In the table that follows, each of 10 point defects in crystals that contain silicon is listed with its distance to the site's neighbours, maximum gap near the Fermi level and change in volume per atom, as calculated in VASP 6.6.1 with PBEsol.

| crystal | crystal structure | defect | mean distance to neighbours (Å) | max. gap near the Fermi level (eV) | change in volume (%) |
|---|---|---|---|---|---|
| Zn2SiSnO6 | P2_1/c | Al-doped, cell of 40 atoms | 1.8976 | 2.224 | 1.1 |
| Mg2SiSnN4 | I-4 | Sb-doped, cell of 32 atoms | 2.3205 | 0.344 | 2.9 |
| In2SiGeO7 | Cm | 25% Mg | 2.1186 | 2.734 | -1.4 |
| Si2Ge3SnN8 | R3m | Sb-doped, cell of 28 atoms | 2.1069 | 1.938 | 4.8 |
| Si3SnC4 | R3m | P-doped, −0.5% biaxial strain in the (111) plane, cell of 32 atoms | 2.2260 | 1.162 | 1.4 |
| Si2GeO6 | C2 | 4.17% N | 1.7679 | 3.107 | 0.3 |
| SiC | wurtzite | Sb-doped, cell of 36 atoms | 2.0915 | 2.148 | 2.7 |
| SiBi12O20 | I23 | H-doped, cell of 33 atoms | 2.2294 | 2.129 | -0.6 |
| SiGeO4 | P-42_1m | 6.25% N | 1.8664 | 2.288 | 0.8 |
| SiGe3O8 | P2/m | 12.5% Cl | 2.5610 | 0.382 | 27.7 |

The maximum gap near the Fermi level ranges from 0.344 eV for Sb-doped Mg2SiSnN4 up to 3.107 eV for Si2GeO6 with 4.17% N. There is a general tendency for the distance to the site's neighbours to be smaller in crystals whose maximum gap near the Fermi level is larger, even if not every pair follows it. In2SiGeO7 with 25% Mg and Al-doped Zn2SiSnO6 go against this tendency. In2SiGeO7 with 25% Mg has the larger maximum gap near the Fermi level (2.734 eV against 2.224 eV), yet its distance to the site's neighbours is larger: 2.1186 Å against 1.8976 Å.